The table below lists the calculated change in volume per atom and distance to the site's neighbours of 9 point defects in crystals that contain germanium. All values were obtained with PET-OMat-S in UPET 0.3.1.

| crystal | crystal structure | defect | change in volume (%) | mean distance to neighbours (Å) |
|---|---|---|---|---|
| Ge4SeS3 | Cm | C-doped, cell of 32 atoms | 8.55 | 2.7106 |
| Si5Ge | C2/m | As-doped, cell of 24 atoms | −0.06 | 2.4661 |
| SiGe4 | C2/m | 25% As | 1.71 | 2.5367 |
| GeN2 | Pa-3 | Ga-doped, cell of 24 atoms | 0.47 | 2.0774 |
| SiGe3Sn2N8 | Cm | Sb-doped, cell of 28 atoms | 2.65 | 2.1131 |
| SiGe7 | C2/m | 7.14% Sb | 3.81 | 2.6789 |
| GeS | R3m | C-doped, −3% biaxial strain in the (0001) plane, cell of 32 atoms | −0.18 | 1.7409 |
| Si5Ge7 | C2 | 10% Ga | 0.88 | 2.4426 |
| CdGeP2 | I-42d | Zn-doped, cell of 32 atoms | 0.09 | 2.3668 |

Of all entries, C-doped GeS shows the smallest distance to the site's neighbours, 1.7409 Å, and C-doped Ge4SeS3 the largest, 2.7106 Å. When the crystals are compared pairwise, the one with the larger distance to the site's neighbours mostly has the larger change in volume per atom too. Not every pair follows the rule. For As-doped Si5Ge the distance to the site's neighbours is 2.4661 Å and for Sb-doped SiGe3Sn2N8 it is 2.1131 Å, yet the change in volume per atom of As-doped Si5Ge (−0.06 %) is smaller than that of Sb-doped SiGe3Sn2N8 (2.65 %). Although C-doped Ge4SeS3 and SiGe7 with 7.14% Sb are very close in distance to the site's neighbours, at 2.7106 Å and 2.6789 Å, their values of the change in volume per atom, 8.55 % and 3.81 %, are clearly apart.